The table below lists the bulk modulus, volume per atom and shear modulus of 11 crystals of two elements. All values were calculated with PBEsol in SIESTA.

| crystal | bulk modulus (GPa) | volume per atom (Å³) | shear modulus (GPa) |
|---|---|---|---|
| NbN (WC type) | 340.83 | 10.7 | 228.58 |
| TiSi (Pnma) | 154.46 | 14.6 | 104.00 |
| ScSe (rock salt) | 90.64 | 19.9 | 43.35 |
| AuPt (CsCl type) | 221.14 | 16.1 | 42.24 |
| ScF3 (ReO3 type) | 95.60 | 16.3 | 41.74 |
| YSb (rock salt) | 67.94 | 28.7 | 39.34 |
| CaSe (rock salt) | 54.17 | 25.4 | 35.60 |
| SnS (rock salt) | 61.89 | 24.0 | 34.66 |
| MgTe (rock salt) | 49.90 | 26.4 | 34.29 |
| TiSi (NiAs type) | 71.01 | 16.4 | 26.59 |
| CdAs2 (I4_122) | 49.46 | 25.0 | 21.13 |

The largest volume per atom in the table was found for YSb, at 28.7 Å³, while the smallest volume per atom was that of NbN, at 10.7 Å³. Crystals with a larger volume per atom tended to have a lower bulk modulus. The trend was broken by YSb and CdAs2: although the volume per atom of YSb (28.7 Å³) was larger than that of CdAs2 (25.0 Å³), its bulk modulus (67.94 GPa) was higher than that of CdAs2 (49.46 GPa). AuPt and ScF3 had almost the same volume per atom (16.1 Å³ and 16.3 Å³), but their bulk modulus differed clearly, at 221.14 GPa and 95.60 GPa.